Crystals of two elements: computed volume per atom and density

For 13 crystals of two elements we compute the volume per atom and density with optB88-vdW in CP2K 2026.2. The table gives the values. The formula fixes the mean atomic mass, so this column is not a calculated result.

| crystal | volume per atom (Å³) | density (g/cm³) | mean atomic mass (u) |
|---|---|---|---|
| RbH (rock salt) | 26.474 | 2.7 | 43 |
| MoO3 (Cmcm) | 12.791 | 4.7 | 36 |
| MoS2 (P6_3/mmc) | 18.518 | 4.8 | 53 |
| MoS2 (R3m) | 18.441 | 4.8 | 53 |
| VP (NiAs type) | 13.597 | 5.0 | 41 |
| SbSe (P-3m1) | 29.343 | 5.7 | 100 |
| AlNi (CsCl type) | 12.045 | 5.9 | 43 |
| Ti3Mo2 (R-3m) | 16.218 | 6.9 | 67 |
| AuCl (P4_2/ncm) | 25.102 | 7.7 | 116 |
| Zn3Ag (P-6m2) | 15.994 | 7.9 | 76 |
| MoN (NiAs type) | 10.331 | 8.8 | 55 |
| ZnAu (P4/nmm) | 16.902 | 12.9 | 131 |
| PdPt2 (I4/mmm) | 15.697 | 17.5 | 166 |

The density spans from 2.7 g/cm³ for RbH to 17.5 g/cm³ for PdPt2. The mean atomic mass and the density tend to move together: where the mean atomic mass is higher, the density is usually higher too.

A case that does not fit is the comparison of SbSe (mean atomic mass 100 u, density 5.7 g/cm³) with MoN (mean atomic mass 55 u, density 8.8 g/cm³), where the higher mean atomic mass is accompanied by a lower density. The lower density of SbSe compared with MoN comes from the room its atoms take up. Its volume per atom is 29.343 Å³, that of MoN is 10.331 Å³, and this difference more than offsets the heavier atoms of SbSe.